## Exercise: comparing minimum direct gap, electron affinity and ionisation energy across films that contain fluorine

Here are 7 films that contain fluorine together with their minimum direct gap, electron affinity and ionisation energy. These values are calculated, not measured: the method is PBEsol, and the program is VASP 6.6.1.

| crystal | crystal structure | film | minimum direct gap (eV) | electron affinity (eV) | ionisation energy (eV) |
|---|---|---|---|---|---|
| BeF2(10-11) | P6_222 | 6.6 Å | 6.742 | 2.6 | 9.38 |
| Li2TiF6(001) | P4_2/mnm | 8.9 Å | 4.762 | 3.7 | 8.37 |
| AlF3(10-10) | R-3c | 5.7 Å | 5.961 | 3.9 | 9.90 |
| CaCdF4(11-20) | R-3m | 5.7 Å | 4.018 | 2.9 | 6.73 |
| K2NaF3(110) | – | 11 Å, Na at the surface | 4.720 | 1.5 | 6.26 |
| LiAgF2(11-20) | P6_3/mmc | 7.3 Å | 1.730 | 4.5 | 6.17 |
| Cs2IF(100) | P4/mbm | 13.1 Å | 2.695 | 0.8 | 3.47 |

The highest ionisation energy in the table belongs to AlF3(10-10) (9.90 eV). The lowest belongs to Cs2IF(100) (3.47 eV). Now compare ionisation energy with minimum direct gap. On the whole, the crystals with a higher ionisation energy are also the ones whose minimum direct gap is larger. Compare AlF3(10-10) and BeF2(10-11). AlF3(10-10) has the higher ionisation energy, 9.90 eV against 9.38 eV. But its minimum direct gap, 5.961 eV, is smaller than the 6.742 eV of BeF2(10-11).